**Table of density of states near the Fermi level, mean nearest-neighbour distance and density for crystals that contain vanadium**

Calculations with PBE in Quantum ESPRESSO 7.5 gave the density of states near the Fermi level, mean nearest-neighbour distance and density of 9 crystals that contain vanadium, which are listed in the table. The mean atomic mass in the table was not a result of the calculations but followed from the formula.

| crystal | structure | DOS within 0.2 eV of the Fermi level (states/eV per atom) | mean atomic mass (u) | mean nearest-neighbour distance (Å) | density (g/cm³) |
|---|---|---|---|---|---|
| VNiPt | Imm2 | 0.836 | 101.57 | 2.604 | 12.85 |
| V3Pb | Pm-3n | 1.352 | 90.01 | 2.584 | 9.45 |
| V3Sn | Pm-3n | 1.490 | 67.88 | 2.553 | 7.39 |
| V2InC | P6_3/mmc | 0.669 | 57.18 | 2.259 | 7.07 |
| HfV2MoN4 | P2/m | 0.424 | 54.04 | 2.139 | 9.02 |
| Nb2VCN2 | P-6m2 | 0.432 | 46.13 | 2.169 | 7.36 |
| NaVS2 | R-3m | 1.068 | 34.51 | 2.555 | 3.14 |
| Ti2VC3 | I4/mmm | 0.358 | 30.45 | 2.105 | 5.19 |
| V2B3 | Cmcm | 0.404 | 26.86 | 1.944 | 5.36 |

In most pairs of crystals, the one with the larger mean nearest-neighbour distance also had the higher density of states near the Fermi level. An example that did not follow was VNiPt against V3Sn. The mean nearest-neighbour distance was 2.604 Å for VNiPt and 2.553 Å for V3Sn, yet the density of states near the Fermi level of VNiPt (0.836 states/eV per atom) was lower than that of V3Sn (1.490 states/eV per atom). The mean nearest-neighbour distance was largest for VNiPt and smallest for V2B3, with values of 2.604 Å and 1.944 Å. A close match in mean nearest-neighbour distance (2.604 Å for VNiPt, 2.584 Å for V3Pb) did not carry over to the density of states near the Fermi level, which was 0.836 states/eV per atom and 1.352 states/eV per atom respectively.